### Data on bulk modulus and lattice parameter a for crystals with the rock-salt structure

This table gives the bulk modulus and lattice parameter a of 7 crystals with the rock-salt structure. Every value was computed with LDA using GPAW 26.7.0.

```
crystal  bulk modulus (GPa)  a (Å)
WC                    408.6  4.316
SnSe                   60.5  5.888
HfC                   269.1  4.579
TiGe                  129.2  5.073
GaN                   269.7  4.209
LaS                    95.7  5.772
InP                    91.0  5.410
```

Across the table, lattice parameter a mostly falls as bulk modulus increases, so a higher bulk modulus tends to mean a smaller lattice parameter a. WC and GaN run against this tendency: WC has the higher bulk modulus of the two (408.6 GPa against 269.7 GPa), yet its lattice parameter a is larger (4.316 Å against 4.209 Å). Among all entries, WC shows the highest bulk modulus (408.6 GPa) and SnSe the lowest (60.5 GPa).